Results for crystals that contain boron: formation energy, maximum atomic spin moment, density and mean nearest-neighbour distance

PBEsol calculations in VASP gave the formation energy, maximum atomic spin moment, density and mean nearest-neighbour distance listed here for 6 crystals that contain boron.

| crystal | structure | formation energy (eV/atom) | max. spin moment of an atom (μB) | density (g/cm³) | mean nearest-neighbour distance (Å) |
|---|---|---|---|---|---|
| MnFe2Ni3B6 | Amm2 | −0.408 | 0.8 | 7.246 | 1.953 |
| FeCoB2 | I-4m2 | −0.449 | 1.5 | 7.346 | 1.942 |
| Fe2CoNi3B6 | Amm2 | −0.387 | 1.0 | 7.350 | 1.949 |
| La3Fe4Ru4B6 | Fmm2 | −0.381 | 1.3 | 8.497 | 2.223 |
| UWB4 | Cmmm | −0.519 | 0.5 | 12.567 | 1.982 |
| DyIr3B2 | P6/mmm | −0.682 | 4.7 | 15.957 | 2.350 |

In most pairs of crystals, the one with the larger mean nearest-neighbour distance also had the higher density. MnFe2Ni3B6 and FeCoB2 did not fit the tendency. MnFe2Ni3B6 had the larger mean nearest-neighbour distance, 1.953 Å against 1.942 Å, and still the lower density, 7.246 g/cm³ against 7.346 g/cm³. The highest density was found for DyIr3B2, at 15.957 g/cm³. The lowest density was that of MnFe2Ni3B6, at 7.246 g/cm³.